The calculations cover 15 crystals that contain barium. They were run with LDA in VASP 6.6.1. The table collects the resulting band gap and formation energy.

| crystal | structure | band gap (eV) | formation energy (eV/atom) |
|---|---|---|---|
| Ba2Cu3Cl2O4 | I4/mmm | 0.0 | -1.770 |
| Cs4Ba5Na3 | Amm2 | 0.0 | 0.132 |
| BaTiAg2Sb4 | P4mm | 0.0 | -0.336 |
| BaMg2 | P6_3/mmc | 0.0 | -0.104 |
| Ba6SnPbO2 | P4/mmm | 0.0 | -1.566 |
| Ba2TiNbO6 | P4/mmm | 0.0 | -3.426 |
| RbBaLi2Se4 | I4mm | 0.0 | -1.242 |
| BaCaPt3O8 | R3m | 0.4 | -1.644 |
| BaCaSn2O6 | Fm-3m | 1.5 | -2.525 |
| BaSrTi2O6 | P4mm | 1.8 | -3.575 |
| BaSrTiSnO6 | P4mm | 1.8 | -3.079 |
| BaSrO2 | Imma | 1.9 | -2.923 |
| Ba3TiO5 | I4/mcm | 2.5 | -3.239 |
| Ba2TaBiO6 | I4/m | 2.5 | -2.901 |
| BaClF | P4/nmm | 5.1 | -3.505 |

The range of the formation energy runs from -3.575 eV/atom for BaSrTi2O6 to 0.132 eV/atom for Cs4Ba5Na3. A larger band gap usually means a lower formation energy in this table. The link is a tendency, not an exact one. BaCaSn2O6 and Ba2TiNbO6 do not fit the tendency. BaCaSn2O6 has a larger band gap (1.5 eV, against 0.0 eV for Ba2TiNbO6). Its formation energy is higher all the same (-2.525 eV/atom, against -3.426 eV/atom). The 10 crystals that contain oxygen have a mean formation energy of -2.665 eV/atom. The others have a mean of -1.011 eV/atom.